For 9 point defects in crystals that contain silicon, the outward shift of the neighbours, maximum shift of a host atom and defect formation energy given below were calculated with PET-MAD-S 1.6 using UPET.

```
crystal    crystal structure                                                             defect  mean outward shift of neighbours (Å)  max. shift of a host atom (Å)  defect formation energy (eV)
Ga2CuSiN4              P-6m2                                       Si vacancy, cell of 31 atoms                                 0.397                          0.785                           8.3
TaSiC2                  P3m1                   Si-on-C antisite (site 5 of 6), cell of 36 atoms                                 0.311                          0.679                           3.3
SiC                   P6_3mc                   C-on-Si antisite (site 1 of 3), cell of 48 atoms                                −0.174                          0.214                           3.2
Si14GeSn               P-42m                         Si vacancy (site 3 of 5), cell of 31 atoms                                 0.855                          0.861                           3.2
HfPtSi2               Pmn2_1                                       Hf vacancy, cell of 31 atoms                                −0.048                          0.224                           2.2
Ti3TaSi4                Pmmm                  Ta-on-Ti antisite (site 2 of 3), cell of 32 atoms                                 0.031                          0.076                           0.7
Si3Ge3Sn2                 Cm  Ge-on-Sn antisite (next to 2 Ge, 1 Si and 1 Sn), cell of 32 atoms                                −0.126                          0.131                          −0.2
Si4SnC                  Imm2                                 Si-on-C antisite, cell of 30 atoms                                 0.318                          0.347                          −1.3
Ni3PtSi4                  R3  Pt-on-Si antisite (next to 6 Ni, 1 Pt and 6 Si), cell of 32 atoms                                 0.045                          0.226                          −1.4
```

Of all entries, the largest maximum shift of a host atom belongs to the Si vacancy in Si14GeSn (0.861 Å) and the smallest maximum shift of a host atom to the Ta-on-Ti antisite in Ti3TaSi4 (0.076 Å). The outward shift of the neighbours and the maximum shift of a host atom tend to rise together in this table. One departure from the trend concerns the Ta-on-Ti antisite in Ti3TaSi4 and the C-on-Si antisite in SiC. The outward shift of the neighbours is 0.031 Å for the Ta-on-Ti antisite in Ti3TaSi4 and −0.174 Å for the C-on-Si antisite in SiC, while the maximum shift of a host atom is 0.076 Å and 0.214 Å respectively, so the maximum shift of a host atom of the Ta-on-Ti antisite in Ti3TaSi4 is smaller.

The defects considered carry no charge, and the reference for their energies is exchange of atoms with the pure elements.